Computed mean nearest-neighbour distance, surface energy and work function of selected films with (10-10) faces

For 9 films with (10-10) faces, the mean nearest-neighbour distance, surface energy and work function were calculated with PBE, using VASP 6.6.1, and are summarised in the table.

\begin{tabular}{lrrrrr}
\hline
crystal & crystal structure & film & mean nearest-neighbour distance (Å) & surface energy (J/m²) & work function (eV) \\
\hline
Ru(10-10) & hcp & 14.1 Å & 2.641 & 3.0 & 4.8 \\
TiCuSn(10-10) & P6\_3mc & 7.7 Å & 2.681 & 1.3 & 4.5 \\
ZnGeN2(10-10) & R-3m & 4.3 Å & 1.903 & 1.1 & 5.1 \\
ReMo(10-10) & R-3m & 4.0 Å & 2.551 & 2.9 & 4.2 \\
InP(10-10) & NiAs type & 6.7 Å & 2.742 & 0.5 & 5.3 \\
AgPt(10-10) & R-3m & 4.9 Å & 2.705 & 1.3 & 5.2 \\
CoIr(10-10) & NiAs type & 4.6 Å & 2.519 & 2.2 & 5.2 \\
Ta2C(10-10) & CdI2 type & 8.1 Å & 2.152 & 3.6 & 3.7 \\
Pt(10-10) & hcp & 9.6 Å & 2.738 & 1.1 & 5.5 \\
\hline
\end{tabular}

The work function and the surface energy tend to move in opposite directions, a larger work function usually being accompanied by a lower surface energy. One departure from this is found for AgPt(10-10) compared with ZnGeN2(10-10). The work function is larger for AgPt(10-10) (5.2 eV against 5.1 eV), but the surface energy is higher (1.3 J/m² against 1.1 J/m²).